Results for crystals that contain oxygen: net spin moment per atom and band gap on the k-point mesh

The net spin moment per atom and band gap on the k-point mesh in this table rest on calculations with r2SCAN in VASP 6.6.1 and cover 9 crystals that contain oxygen. The crystal structures come from an earlier relaxation with a different method, PBE+U. Gaps under 0.1 eV are given as zero. The formula gives the mean atomic mass directly. It is not an outcome of the calculations.

| crystal | structure | net moment per atom (μB) | mean atomic mass (u) | gap on the k-point mesh (eV) |
|---|---|---|---|---|
| CrWO4 | Cmmm | 0.667 | 50 | 0.0 |
| KLi2CrO3 | Pnma | 0.428 | 22 | 0.4 |
| Rb2V4O9 | P4_2/m | 0.267 | 35 | 1.3 |
| Y2Ga2Ni2O9 | Pbam | 0.133 | 39 | 0.3 |
| Fe3NiBi8O16 | C2 | 0.071 | 77 | 0.2 |
| MgVCuO4 | Cmcm | 0.000 | 29 | 1.3 |
| RbVMnO4 | R-3 | 0.000 | 36 | 2.0 |
| Cs4K2Fe2O5 | P4_2/mnm | 0.000 | 62 | 1.7 |
| K2NiS2O6 | R-3m | 0.000 | 27 | 2.9 |

As a rule, the band gap on the k-point mesh is smaller where the net spin moment per atom is larger, with some exceptions. Against the trend, the band gap on the k-point mesh of KLi2CrO3 is larger than that of Fe3NiBi8O16, 0.4 eV against 0.2 eV, although its net spin moment per atom is larger, 0.428 μB against 0.071 μB.